Using VASP at the PBE level, we calculated the change in volume per atom and gap between filled and empty levels of 10 point defects in crystals that contain oxygen. The results are tabulated below.

| crystal | crystal structure | defect | change in volume (%) | gap between filled and empty levels (eV) |
|---|---|---|---|---|
| SiO2 | I-42d | Ge-doped, cell of 24 atoms | 0.1 | 5.2 |
| Na2AlInSi4O12 | C2 | Li-doped, cell of 40 atoms | -0.8 | 4.2 |
| Ba2ZrSnO6 | P4/mmm | Hf-doped, cell of 40 atoms | -0.3 | 1.9 |
| SrTiO3 | cubic perovskite | Sn-doped, cell of 40 atoms | 1.7 | 1.9 |
| ZrTiO4 | I-4m2 | 20% Pd | 0.7 | 1.3 |
| BiSbO4 | C2/c | 25% Pb | 1.5 | 0.2 |
| AlInCu2O4 | C2/m | 25% Pd | 1.1 | 0.0 |
| AlCuO2 | P6_3/mmc | Sn-doped, cell of 32 atoms | 5.8 | 0.0 |
| MgSnB2O6 | R-3 | 25% Si | 7.6 | 0.0 |
| Sr2CaO3 | P-3m1 | N-doped, −2.4% biaxial strain in the (0001) plane, cell of 24 atoms | 0.7 | 0.0 |

Sorting the table by change in volume per atom shows the gap between filled and empty levels generally decreasing, with some exceptions. Compare Sn-doped SrTiO3 with N-doped Sr2CaO3: the former has the larger change in volume per atom, at 1.7 % against 0.7 %, but its gap between filled and empty levels of 1.9 eV is larger than the 0.0 eV of N-doped Sr2CaO3.